This table holds calculated effective electron mass, longitudinal speed of sound and elastic constant C33 for 10 crystals that contain aluminium. The calculations used PBEsol and were run in Quantum ESPRESSO.

```
crystal	structure	electron mass (mₑ)	longitudinal speed of sound (km/s)	C33 (GPa)
LiAlO2	R-3m	0.5	9.254	255.99
Al3P2N	I-4m2	0.2	8.279	129.46
YAl2GaN4	P-42m	0.2	7.355	221.72
AlGa2InO6	P-3m1	0.2	7.165	312.65
Y2ScAlO6	R-3	0.8	7.151	243.47
Al2AsP	R3m	0.3	6.661	153.44
LaAlInN3	P3m1	0.5	5.571	326.15
Al4Sb3As	I-42m	0.2	4.900	86.35
Al2InSbAs2	I-4m2	0.1	4.713	87.87
AlAgTe2	P-4m2	0.1	3.664	68.29
```

In this set, LaAlInN3 has the highest elastic constant C33 and AlAgTe2 the lowest elastic constant C33, with values of 326.15 GPa and 68.29 GPa. Crystals with a higher elastic constant C33 mostly have a larger effective electron mass as well. AlGa2InO6 does not follow this: its elastic constant C33 is higher than that of Al2AsP (312.65 GPa against 153.44 GPa), yet its effective electron mass is smaller (0.2 mₑ against 0.3 mₑ).